Densities of states near the Fermi level for a set of crystals that contain titanium

Below are the densities of states near the Fermi level of 8 crystals that contain titanium. The values come from LDA calculations done in SIESTA 5.4.2, not from measurement. The relaxation of the structures was carried out with PBEsol, before the calculations reported here. No calculation was needed for the mean atomic mass, which is given by the formula.

```
crystal     structure  mean atomic mass (u)  DOS within 0.2 eV of the Fermi level (states/eV per atom)
HfTiSi2Ge2       F222                    71                                                        0.3
ZrHf2TiN4        Cmmm                    69                                                        0.4
Ti2TaCu3         P3m1                    78                                                        1.1
TiAlCo2        P4/mmm                    48                                                        0.7
TiNbCu4         F-43m                    66                                                        1.3
TiTaNbC3         Imm2                    60                                                        0.3
TiAlCoRh         Pmmm                    59                                                        0.9
TiCoMo           Ima2                    68                                                        1.0
```

We see no clear connection between the density of states near the Fermi level and the mean atomic mass among these crystals.

Whether all of these crystals can be made is not something these calculations answer. Some of them exist only on paper.